The following table contains calculated maximum atomic spin moments for 8 crystals of space group Pm-3m. The calculations used PBE as implemented in FLEUR MaX-R8.1. Structural relaxation preceded these calculations and was performed with PBEsol. Unlike the other columns, the mean atomic mass is obtained directly from the formula and not from the calculations.

| crystal | mean atomic mass (u) | max. spin moment of an atom (μB) |
|---|---|---|
| GaFe3C | 49.9 | 1.113 |
| ErRh3C | 97.6 | 2.639 |
| Fe13Ge3 | 59.0 | 2.454 |
| Mn3CuN | 48.5 | 1.549 |
| CeB6 | 29.3 | 0.548 |
| Mn4Te3Se | 85.2 | 4.124 |
| Ho3YN4 | 80.0 | 3.869 |
| Fe3NiP | 51.4 | 2.079 |

The maximum atomic spin moment ranges from 0.548 μB for CeB6 to 4.124 μB for Mn4Te3Se. The maximum atomic spin moment and the mean atomic mass tend to increase together across the table. Contrary to this tendency, the mean atomic mass of Mn3CuN (48.5 u) is lower than that of GaFe3C (49.9 u), even though the maximum atomic spin moment of Mn3CuN (1.549 μB) is larger than that of GaFe3C (1.113 μB).